Data for crystals that contain gallium: maximum zone-centre phonon frequency without LO shift and extinction coefficient at 589 nm

I used VASP with PBEsol to calculate the maximum zone-centre phonon frequency without LO shift and extinction coefficient at 589 nm of 7 crystals that contain gallium. The table collects the results.

```
crystal            max. phonon at Γ, no LO shift (cm⁻¹)  extinction coefficient at 589 nm
Li2AlGaSe4 (I-4)                                    357                              0.00
La2AlGaO6 (R-3)                                     729                              0.00
Ga2S3 (Cc)                                          392                              0.06
GaN (zinc blende)                                   533                              0.22
AgGaS2 (I-42d)                                      350                              0.28
GaInCu2S4 (I-42m)                                   356                              0.68
GaInSbAs (Pmm2)                                     223                              1.52
```

As a rule, the maximum zone-centre phonon frequency without LO shift falls as the extinction coefficient at 589 nm rises in this table, though not in every case. The tendency does not hold for GaN and Li2AlGaSe4. The extinction coefficient at 589 nm of GaN is higher (0.22 against 0.00), but its maximum zone-centre phonon frequency without LO shift (533 cm⁻¹) is higher than that of Li2AlGaSe4 (357 cm⁻¹).